Change in volume per atom, distance to the site's neighbours and substitution energy for a set of point defects in crystals that contain tungsten

Values: change in volume per atom, distance to the site's neighbours and substitution energy of 6 point defects in crystals that contain tungsten, obtained from PBE calculations run in Quantum ESPRESSO 7.5.

```
crystal,crystal structure,defect,change in volume (%),mean distance to neighbours (Å),substitution energy (eV)
ZrHfW4,F-43m,"Ti-doped, cell of 24 atoms",-0.7,3.18,0.666
W3MoSi8,P2/m,"Al-doped, cell of 24 atoms",0.7,2.65,0.155
W2MoSi6,Immm,"Zn-doped, cell of 27 atoms",0.6,2.65,1.145
WSiGe,I4mm,"Cr-doped, cell of 27 atoms",-1.0,2.65,0.180
TaW2N3,P-6m2,"S-doped, cell of 24 atoms",3.7,2.36,1.592
Nb2WCN2,P3m1,"Cl-doped, cell of 24 atoms",3.1,2.34,4.067
```

In most pairs of crystals, the one with the higher substitution energy has the smaller distance to the site's neighbours. Ti-doped ZrHfW4 goes against this: its substitution energy is higher than that of Al-doped W3MoSi8 (0.666 eV against 0.155 eV), yet its distance to the site's neighbours is larger (3.18 Å against 2.65 Å). Mean substitution energy: 0.493 eV for the 3 crystals that contain silicon, 2.108 eV for the rest. The highest substitution energy belongs to Cl-doped Nb2WCN2 (4.067 eV), the lowest to Al-doped W3MoSi8 (0.155 eV). The defects are neutral, and their energies are for atoms exchanged with the pure elements.